We calculated the mean nearest-neighbour distance and density of 6 elemental crystals with MS0, using VASP 6.6.1. The table collects the results.

```
crystal        mean nearest-neighbour distance (Å)  density (g/cm³)
C (diamond)                                  1.540              3.5
Si (P6_3/mmc)                                2.353              2.3
Sn (diamond)                                 2.831              5.6
Sn (I4_1/amd)                                3.015              7.3
Sn (bcc)                                     3.221              7.7
Sn (hcp)                                     3.303              7.6
```

The mean nearest-neighbour distance ranges from 1.540 Å for C up to 3.303 Å for Sn (hcp). Crystals with a higher density mostly have a larger mean nearest-neighbour distance too. C and Si go against this. C has the higher density, 3.5 g/cm³ to 2.3 g/cm³, while its mean nearest-neighbour distance of 1.540 Å is smaller than the 2.353 Å of Si.